# Calculated bulk modulus, mean nearest-neighbour distance and elastic constant C33 for crystals that contain nickel

Below are calculated values of the bulk modulus, mean nearest-neighbour distance and elastic constant C33 for 9 crystals that contain nickel. The method throughout was SevenNet-0, run in SevenNet.

| crystal | structure | bulk modulus (GPa) | mean nearest-neighbour distance (Å) | C33 (GPa) |
|---|---|---|---|---|
| CrNi2Mo | P4/mmm | 269.04 | 2.531 | 346.60 |
| CoNi8 | I4/mmm | 223.34 | 2.476 | 288.95 |
| Fe2Ni9Pt | P-3m1 | 209.24 | 2.478 | 317.22 |
| Al6Co2NiRu3 | P-3m1 | 196.97 | 2.527 | 307.92 |
| Ni3RuSi4 | R3 | 177.76 | 2.376 | 235.19 |
| Fe2Co3Ni3 | P4mm | 153.10 | 2.479 | 174.88 |
| NiRuSi4 | P4/mmm | 139.12 | 2.393 | 202.13 |
| Mg4Zn3NiO8 | P3m1 | 116.24 | 1.991 | 155.44 |
| Co2NiGe6 | P-3m1 | 111.92 | 2.432 | 140.21 |

The highest bulk modulus in the table belongs to CrNi2Mo (269.04 GPa), and the lowest to Co2NiGe6 (111.92 GPa). There is a general tendency in the table for a higher elastic constant C33 to go with a higher bulk modulus, although it does not hold for every pair. Fe2Ni9Pt goes against this: its elastic constant C33 is higher than that of CoNi8 (317.22 GPa against 288.95 GPa), yet its bulk modulus is lower (209.24 GPa against 223.34 GPa).